The table lists the densities of 9 crystals that contain cadmium, calculated with rev-vdW-DF2 in CP2K 2026.2. The mean atomic mass is not a calculated result. It follows from the chemical formula.

```
crystal,structure,mean atomic mass (u),density (g/cm³)
CdHg2,I4/mmm,171.2,11.411
HgCdTe2,F-43m,142.1,6.458
HgCdTe2,R3m,142.1,6.458
Cd2HgTe2S,Imm2,118.8,6.020
HgCdSe2,P3m1,117.7,6.461
ZnCdTeSe,Pmm2,96.1,5.428
MgCd5As4,P-42m,88.6,5.532
Cd2HgS3,Cmc2_1,86.9,5.499
CdS,rock salt,72.2,5.742
```

Crystals with a higher density tend to have a higher mean atomic mass. An exception is CdS: its density is higher than that of ZnCdTeSe (5.742 g/cm³ against 5.428 g/cm³), yet its mean atomic mass is lower (72.2 u against 96.1 u). Density is the mean atomic mass divided by the volume per atom. For ZnCdTeSe the volume per atom is 29.40 Å³, for CdS it is 20.89 Å³. This difference outweighs the heavier atoms of ZnCdTeSe, so ZnCdTeSe is the less dense crystal.